# Work function and density of states near the Fermi level of films that contain tin

For 9 films that contain tin I calculated the work function and density of states near the Fermi level with HSE06, running the calculations in the unnamed code. The table lists the results. Before these calculations, the crystal structures were relaxed with PBEsol.

```json
[
  {"crystal": "Sn4S5(001)", "crystal structure": "I4/m", "film": "11.1 Å", "work function (eV)": 4.675, "DOS within 0.2 eV of the Fermi level (states/eV per atom)": 0.37},
  {"crystal": "In3Hg2Sn5Bi5(100)", "crystal structure": "–", "film": "9 Å, Hg at the surface", "work function (eV)": 4.067, "DOS within 0.2 eV of the Fermi level (states/eV per atom)": 0.39},
  {"crystal": "PdPt2Sn6(10-10)", "crystal structure": "P-3m1", "film": "15.7 Å", "work function (eV)": 4.435, "DOS within 0.2 eV of the Fermi level (states/eV per atom)": 0.35},
  {"crystal": "In3Tl2Sn5Bi5(100)", "crystal structure": "–", "film": "9 Å, Tl at the surface", "work function (eV)": 3.952, "DOS within 0.2 eV of the Fermi level (states/eV per atom)": 0.47},
  {"crystal": "Cu3Sn(001)", "crystal structure": "–", "film": "10 Å, Sn at the surface", "work function (eV)": 4.374, "DOS within 0.2 eV of the Fermi level (states/eV per atom)": 0.28},
  {"crystal": "Ti7Ru14Si5Sn2(110)", "crystal structure": "–", "film": "15 Å, Sn at the surface", "work function (eV)": 4.275, "DOS within 0.2 eV of the Fermi level (states/eV per atom)": 0.22},
  {"crystal": "In5Sn(10-10)", "crystal structure": "R32", "film": "6.6 Å", "work function (eV)": 3.994, "DOS within 0.2 eV of the Fermi level (states/eV per atom)": 0.41},
  {"crystal": "Cu2Sn3(0001)", "crystal structure": "–", "film": "13 Å, Sn at the surface", "work function (eV)": 4.213, "DOS within 0.2 eV of the Fermi level (states/eV per atom)": 0.43},
  {"crystal": "TiCu6Sn(001)", "crystal structure": "–", "film": "10 Å, Ti at the surface", "work function (eV)": 3.729, "DOS within 0.2 eV of the Fermi level (states/eV per atom)": 0.49}
]
```

As a rule, the density of states near the Fermi level is lower where the work function is larger, though not in every case. Against this tendency, the density of states near the Fermi level of Sn4S5(001) (0.37 states/eV per atom) is higher than that of Ti7Ru14Si5Sn2(110) (0.22 states/eV per atom), although Sn4S5(001) has a larger work function (4.675 eV against 4.275 eV). In this table TiCu6Sn(001) reaches the highest density of states near the Fermi level, 0.49 states/eV per atom, while Ti7Ru14Si5Sn2(110) has the lowest density of states near the Fermi level, 0.22 states/eV per atom.